Transverse speed of sound and formation energy in crystals of space group P3m1

The table lists the transverse speed of sound and formation energy of 9 crystals of space group P3m1, calculated with PBE in VASP 6.6.1.

```
crystal     transverse speed of sound (km/s)  formation energy (eV/atom)
Al2AsN                                 3.443                       -0.50
MgZnCdSe3                              1.985                       -0.84
GaIn2P3                                2.828                       -0.27
Si3Sn                                  3.536                        0.15
Mg6TeSe5                               2.139                       -1.18
TaVC                                   3.374                       -0.53
KTiTlF6                                1.289                       -3.01
MgCdTe2                                1.644                       -0.66
GaIn2Sb2As                             2.085                       -0.15
```

No crystal in the table exceeds the formation energy of Si3Sn, 0.15 eV/atom, and none falls below that of KTiTlF6, -3.01 eV/atom. For most crystals, the higher the transverse speed of sound, the higher the formation energy. The trend does not always hold. TaVC has a higher transverse speed of sound than GaIn2Sb2As (3.374 km/s against 2.085 km/s), yet its formation energy is lower: -0.53 eV/atom compared with -0.15 eV/atom. The tendency likewise fails for Mg6TeSe5 and MgCdTe2. With 2.139 km/s against 1.644 km/s, Mg6TeSe5 has the higher transverse speed of sound, while its formation energy (-1.18 eV/atom) is lower than that of MgCdTe2 (-0.66 eV/atom).